# Calculated density of states near the Fermi level and mean nearest-neighbour distance for crystals that contain silicon

The table below lists density of states near the Fermi level and mean nearest-neighbour distance for 9 crystals that contain silicon, calculated with revPBE in SIESTA. The mean atomic mass requires no calculation of the kind described here. It is fixed by the formula.

```
crystal   structure  mean atomic mass (u)  DOS within 0.2 eV of the Fermi level (states/eV per atom)  mean nearest-neighbour distance (Å)
Si2C          P-3m1                 22.73                                                      0.154                               2.0240
Co4Si3Ge         Pm                 49.08                                                      0.469                               2.3123
CoNiSi4      P4/mmm                 38.33                                                      0.202                               2.3353
TiCoSi        P-62m                 44.96                                                      0.795                               2.4318
PdPtSi2      Pmn2_1                 89.42                                                      0.251                               2.4645
Si2GeSn        P3m1                 61.88                                                      0.204                               2.5190
HfTi3Si4         Pm                 54.30                                                      0.312                               2.5264
TiTaSiGe         Cm                 82.38                                                      0.497                               2.6046
TiPdSi         F222                 60.79                                                      0.851                               2.6319
```

A higher mean atomic mass mostly goes together with a larger mean nearest-neighbour distance in this table. Against the tendency, PdPtSi2 shows a higher mean atomic mass than TiPdSi (89.42 u against 60.79 u) together with a smaller mean nearest-neighbour distance (2.4645 Å against 2.6319 Å).